# Point defects in crystals that contain lanthanum: calculated density of states near the Fermi level, change in volume per atom and distance to the site's neighbours

The table below lists the density of states near the Fermi level, change in volume per atom and distance to the site's neighbours of 19 point defects in crystals that contain lanthanum, calculated with r2SCAN in VASP 6.6.1.

| crystal | crystal structure | defect | DOS within 0.4 eV of the Fermi level (states/eV per atom) | change in volume (%) | mean distance to neighbours (Å) |
|---|---|---|---|---|---|
| LaCeO2 | R-3m | Lu-doped, cell of 28 atoms | 1.09 | −1.8 | 2.31 |
| LaB12 | Fm-3m | 2.08% N | 0.09 | −0.9 | 1.76 |
| LaSn3 | Cu3Au type | Y-doped, cell of 32 atoms | 0.53 | −0.8 | 3.34 |
| La5Pb3 | P6_3/mcm | 16.7% Cd | 1.02 | −0.5 | 3.59 |
| LaIn5Rh | P4/mmm | Hg-doped, cell of 28 atoms | 0.34 | −0.2 | 3.32 |
| LaIr3B2 | P6/mmm | 16.7% Ba | 0.30 | 0.0 | 3.23 |
| LaTi2BiO6 | R32 | N-doped, cell of 30 atoms | 0.43 | 0.1 | 1.95 |
| LaIrSi3 | I4mm | Sr-doped, cell of 25 atoms | 0.28 | 0.1 | 3.28 |
| LaRu4P12 | Im-3 | Ir-doped, cell of 34 atoms | 0.18 | 0.1 | 2.38 |
| La3Si2 | P4/mbm | Ge-doped, cell of 30 atoms | 0.89 | 0.2 | 2.52 |
| LaY3Se4 | Pm-3m | 25% Sr | 0.50 | 0.3 | 2.92 |
| La4Bi3 | I-43d | 16.7% Mg | 1.00 | 0.3 | 3.48 |
| LaPt3Si | P4mm | Ge-doped, cell of 30 atoms | 0.48 | 0.5 | 2.45 |
| LaTi3Si4 | Pm | 6.25% Sb | 0.57 | 0.8 | 2.84 |
| LaNiBN | P4/nmm | Zn-doped, cell of 32 atoms | 0.41 | 1.2 | 2.21 |
| LaRhSi3 | I4mm | 16.7% Ga | 0.31 | 1.7 | 2.66 |
| La2MgNi2 | P4/mbm | 12.5% Zn | 0.75 | 2.1 | 2.56 |
| LaY | P3m1 | 12.5% K | 1.49 | 2.1 | 3.77 |
| LaRh3B | Pm-3m | 25% Al | 0.63 | 5.4 | 2.33 |

Across the table, the change in volume per atom does not follow the density of states near the Fermi level in any obvious way. Among the crystals that contain rhodium, 3 in number, the mean change in volume per atom is 2.3 %, against 0.2 % among the others.